Calculated density, formation energy and band gap of crystals that contain tellurium

This table contains calculated density, formation energy and band gap for 12 crystals that contain tellurium. Method: PBE+D3. Program: CP2K. Mean atomic mass: obtained from the formula, not computed. Calculated with PBE+D3, band gaps usually come out below the measured values.

```
crystal     structure  density (g/cm³)  mean atomic mass (u)  formation energy (eV/atom)  band gap (eV)
Ag4Te6CO        P-62m             6.90                 102.1                        0.28           0.00
CdHgTeSe          R3m             6.70                 129.9                       −0.39           0.00
Ag2HgSiTe4      I-42m             6.33                 119.4                       −0.06           0.00
GaTlTeSe        P-6m2             6.32                 120.2                       −0.29           0.00
GaHgTeSe        P-6m2             6.24                 119.2                       −0.17           0.00
AlAgTe2          Amm2             6.00                  97.5                       −0.13           0.00
Ag2P2Te5S          C2             5.56                  94.8                        0.02           0.00
SnTe2           I-42d             5.46                 124.6                       −0.07           0.20
LiGa2AgTe4        I-4             5.27                  95.6                       −0.46           1.01
Zn6Te2Se3S         C2             5.25                  76.4                       −0.65           1.14
Ga4TeSe3         P3m1             4.98                  80.4                       −0.52           0.45
Ca5Te4O        I4/mmm             4.17                  72.7                       −1.80           1.23
```

Where the band gap is larger, the density is mostly lower. The tendency does not hold in every case. Compare LiGa2AgTe4 and Ga4TeSe3: the former has the larger band gap (1.01 eV against 0.45 eV), but its density is higher (5.27 g/cm³ against 4.98 g/cm³).

For the 3 entries that contain mercury, the mean density is 6.42 g/cm³, compared with 5.55 g/cm³ for all other entries. The density is highest for Ag4Te6CO (6.90 g/cm³) and lowest for Ca5Te4O (4.17 g/cm³).